The following table summarises calculated volume per atom, bulk modulus, shear modulus and formation energy for 13 crystals that contain indium, obtained with PET-MAD-S 1.6 in UPET.

\begin{tabular}{lrrrr}
\hline
crystal & volume per atom (Å³) & bulk modulus (GPa) & shear modulus (GPa) & formation energy (eV/atom) \\
\hline
GaIn2Sb2P (Cm) & 29.5 & 50.7 & 27 & -0.264 \\
In4Sb2PN (R3m) & 27.1 & 54.7 & 18 & 0.012 \\
Al3InSb2P2 (Pmm2) & 25.9 & 60.2 & 31 & -0.366 \\
InBSb2 (P3m1) & 25.5 & 53.8 & 28 & 0.343 \\
Al2GaIn2As5 (C2) & 24.9 & 62.5 & 34 & -0.479 \\
Al2In2As3P (Pm) & 24.8 & 63.2 & 34 & -0.500 \\
AlGaInP3 (I4mm) & 19.4 & 81.4 & 46 & -0.197 \\
AlGa2InS6 (R3) & 18.9 & 93.0 & 31 & -0.811 \\
Al6In2As5N3 (Pm) & 18.3 & 92.8 & 49 & -0.550 \\
Y6ScInN8 (C2/m) & 14.0 & 155.6 & 110 & -1.762 \\
Ga3In5N8 (Cmm2) & 13.9 & 154.5 & 71 & -0.282 \\
ScAl2InN4 (P1) & 12.4 & 163.8 & 79 & -1.274 \\
Ti3InN4 (Pm-3m) & 10.4 & 257.9 & 142 & -1.259 \\
\hline
\end{tabular}

On the whole, the volume per atom runs against the shear modulus, with crystals of higher shear modulus mostly showing a smaller volume per atom. A counterexample is provided by Al2GaIn2As5, whose shear modulus of 34 GPa is higher than the 31 GPa of AlGa2InS6, while its volume per atom of 24.9 Å³ is larger than that of AlGa2InS6, which is 18.9 Å³. The two ends of the range in shear modulus are marked by Ti3InN4, with 142 GPa, and by In4Sb2PN, with 18 GPa. The 6 crystals that contain nitrogen have a mean shear modulus of 78 GPa, while the mean for the remaining crystals is 33 GPa.